Crystals that contain lithium: band gap and effective hole mass

Calculations with TPSS in VASP 6.6.1 gave the band gap and effective hole mass of 10 crystals that contain lithium, which are listed in the table. Before these calculations, all structures were relaxed with PBEsol.

| crystal | band gap (eV) | hole mass (mₑ) |
|---|---|---|
| LiSbSe2 (P3m1) | 0.5 | 0.08 |
| NaLiS2 (P-6m2) | 1.4 | 1.48 |
| Li3BiO4 (Pmn2_1) | 1.5 | 1.11 |
| Li2NbBiO6 (R-3) | 1.6 | 1.96 |
| KLiTa2O6 (R32) | 2.6 | 1.95 |
| Li3SbO4 (Pmn2_1) | 2.9 | 1.20 |
| Li2TaNbO6 (R-3) | 3.0 | 1.69 |
| LiNb2HO6 (R3) | 3.0 | 1.72 |
| Li2TaSbO6 (R3) | 3.3 | 2.14 |
| Li2TaPO6 (R3) | 3.8 | 2.26 |

In most pairs of crystals, the one with the larger band gap also had the larger effective hole mass. Not every pair followed it. Li2TaNbO6 had a larger band gap than Li2NbBiO6 (3.0 eV against 1.6 eV), but an effective hole mass of 1.69 mₑ, which was smaller than the 1.96 mₑ of Li2NbBiO6. The mean effective hole mass was 2.01 mₑ for the 4 crystals that contain tantalum and 1.26 mₑ for the rest. At the two ends of the range of effective hole mass stood Li2TaPO6 with 2.26 mₑ and LiSbSe2 with 0.08 mₑ.